Volume per atom and net spin moment per atom of crystals of three elements

We take 14 crystals of three elements and compare their volume per atom and net spin moment per atom, calculated with PBE using GPAW.

| crystal | structure | volume per atom (Å³) | net moment per atom (μB) |
|---|---|---|---|
| MnFe2Pd3 | P2/m | 14.3 | 1.8 |
| Fe2NiSi | F-43m | 11.3 | 1.2 |
| HfFe2O4 | spinel | 12.1 | 1.1 |
| MnInCu2 | Heusler | 14.9 | 0.9 |
| Mn3AlC | Pm-3m | 11.1 | 0.8 |
| TiHI | P6_3/mmc | 24.9 | 0.7 |
| LuFe2B2 | I4/mmm | 11.1 | 0.6 |
| CrCuF4 | Cmmm | 12.9 | 0.5 |
| VMn2Si | Heusler | 11.4 | 0.2 |
| VGeO4 | Cmmm | 10.0 | 0.2 |
| Cu3Pt2Ir | P3m1 | 13.9 | 0.1 |
| TaVS5 | Pm | 22.3 | 0.0 |
| MnCuSb | I-4m2 | 18.8 | 0.0 |
| ZrFeO3 | R3c | 11.8 | 0.0 |

Compare Fe2NiSi and VMn2Si: the volume per atom is almost equal (11.3 Å³ against 11.4 Å³), the net spin moment per atom is not (1.2 μB against 0.2 μB). There is no clear pattern between volume per atom and net spin moment per atom across these crystals. The mean net spin moment per atom is 0.1 μB for the 3 crystals that contain vanadium and 0.7 μB for all the others.